# Crystals of space group I2_12_12_1 compared by Poisson's ratio and lattice parameter b

The table lists Poisson's ratio and lattice parameter b for 6 crystals of space group I2_12_12_1, calculated at the SevenNet-0 level with SevenNet.

\begin{tabular}{lrr}
\hline
crystal & Poisson's ratio & b (Å) \\
\hline
GaInAsN & 0.366 & 5.436 \\
LiGaSeS & 0.288 & 5.827 \\
GaInAsP & 0.313 & 5.833 \\
MgGeAsP & 0.351 & 5.928 \\
ZnSnSbAs & 0.374 & 6.097 \\
GaInSbAs & 0.333 & 6.195 \\
\hline
\end{tabular}

Here the Poisson's ratio does not follow the lattice parameter b in any evident way. The Poisson's ratio is highest for ZnSnSbAs, at 0.374, and lowest for LiGaSeS, at 0.288.